### Formation energy, minimum optical phonon frequency, volume per atom and maximum zone-centre phonon frequency without LO shift across crystals that contain indium

The table below lists the formation energy, minimum optical phonon frequency, volume per atom and maximum zone-centre phonon frequency without LO shift of 10 crystals that contain indium, all calculated with PBEsol in VASP.

| crystal | structure | formation energy (eV/atom) | min. optical phonon at Γ (cm⁻¹) | volume per atom (Å³) | max. phonon at Γ, no LO shift (cm⁻¹) |
|---|---|---|---|---|---|
| Be2InCuS4 | I-42m | -0.76 | 106 | 17.3 | 549 |
| ZnIn2S4 | spinel | -0.65 | 48 | 21.2 | 350 |
| InAgAu2 | P3m1 | 0.00 | 48 | 18.2 | 167 |
| Sc2AlIn2N5 | Imm2 | -0.94 | -164 | 11.3 | 650 |
| LuGaIn2O6 | P-6m2 | -2.14 | 54 | 12.8 | 681 |
| In2S3 | R-3c | -0.57 | 61 | 22.0 | 334 |
| Al3InN4 | Cm | -1.07 | 131 | 11.6 | 728 |
| Ga4InSb4P | I-4 | -0.14 | 61 | 27.6 | 328 |
| LiIn | Fd-3m | -0.30 | 132 | 19.5 | 285 |
| AlIn3P4 | R3m | -0.28 | 44 | 24.1 | 429 |

Looking down the columns, crystals with a higher formation energy usually show a lower maximum zone-centre phonon frequency without LO shift. For AlIn3P4 and In2S3, the formation energy is -0.28 eV/atom and -0.57 eV/atom, and the maximum zone-centre phonon frequency without LO shift is 429 cm⁻¹ and 334 cm⁻¹. Here the crystal with the higher formation energy has the higher maximum zone-centre phonon frequency without LO shift, against the tendency. If you sort by maximum zone-centre phonon frequency without LO shift, Al3InN4 comes out on top with 728 cm⁻¹ and InAgAu2 at the bottom with 167 cm⁻¹. The mean maximum zone-centre phonon frequency without LO shift is 602 cm⁻¹ for the 3 crystals that contain aluminium and 385 cm⁻¹ for all the others. Keep in mind that a negative value among these phonon frequencies marks an imaginary frequency. When one shows up, the structure is not stable in this form. Not every crystal in this list can necessarily be made. Calculations of this kind cannot show that, and some of the entries exist only on paper.